The values of maximum shift of a host atom, defect formation energy and outward shift of the neighbours shown here for 9 point defects in crystals that contain niobium come from PBEsol calculations carried out in VASP 6.6.1.

```
crystal,crystal structure,defect,max. shift of a host atom (Å),defect formation energy (eV),mean outward shift of neighbours (Å)
Ba2HfNbO6,P4/mmm,"Ba vacancy, cell of 29 atoms",0.118,2.9,0.07
LuNbO4,P2/c,"Nb vacancy, cell of 23 atoms",0.290,17.0,0.21
TiNbRuMo,F-43m,"Ti-on-Mo antisite, cell of 32 atoms",0.025,-0.7,0.00
Zr3HfNbN5,Cm,"N vacancy (next to 1 Hf and 5 Zr), cell of 29 atoms",0.055,3.6,0.05
NbFeSb,half-Heusler,"Fe vacancy, cell of 23 atoms",0.099,3.0,-0.05
Ta3Nb2CN4,P3m1,"N-on-C antisite, cell of 40 atoms",0.013,-2.2,0.00
Nb3MoN4,Pmm2,"Nb vacancy (site 3 of 3), cell of 31 atoms",0.089,2.5,0.08
TaNbIn2N4,P-6m2,"In vacancy, cell of 31 atoms",0.122,-1.1,0.11
Li2NbCo3O8,R-3m,"Co vacancy, cell of 27 atoms",0.309,2.9,0.16
```

Broadly speaking, crystals whose outward shift of the neighbours is larger mostly have a larger maximum shift of a host atom too. Comparing the N vacancy in Zr3HfNbN5 and the Fe vacancy in NbFeSb shows an exception. The outward shift of the neighbours is larger for the N vacancy in Zr3HfNbN5 (0.05 Å) than for the Fe vacancy in NbFeSb (-0.05 Å). The maximum shift of a host atom, however, is smaller for the N vacancy in Zr3HfNbN5 (0.055 Å) than for the Fe vacancy in NbFeSb (0.099 Å). The Nb vacancy in LuNbO4 has the largest outward shift of the neighbours in the table, at 0.21 Å, while the Fe vacancy in NbFeSb has the smallest outward shift of the neighbours, at -0.05 Å.